For 8 crystals that contain tungsten, we calculate the minimum direct gaps with WC, running the calculations in Quantum ESPRESSO 7.5, and collect the results in the table below. A prior relaxation with r2SCAN fixes the crystal structures used here. One column, the mean atomic mass, stands apart: the formula determines it, not the calculations.

```
crystal   structure  minimum direct gap (eV)  mean atomic mass (u)
Mg3WO6          R-3                    3.389                  35.3
Sr3WO6          R-3                    3.273                  54.3
ZnCd2WN4         Pc                    1.495                  66.3
W2MoO9        P-3m1                    0.532                  50.6
GaCuW2O8       C2/c                    0.917                  52.4
GaCuW2O8         P2                    0.622                  52.4
Ba3WO6          R-3                    3.065                  69.2
ZnWO4          P2/c                    2.901                  52.2
```

The mean atomic masses scatter without a clear trend when we order the crystals by minimum direct gap. No crystal here has a minimum direct gap above that of Mg3WO6, 3.389 eV, and none falls below that of W2MoO9, 0.532 eV.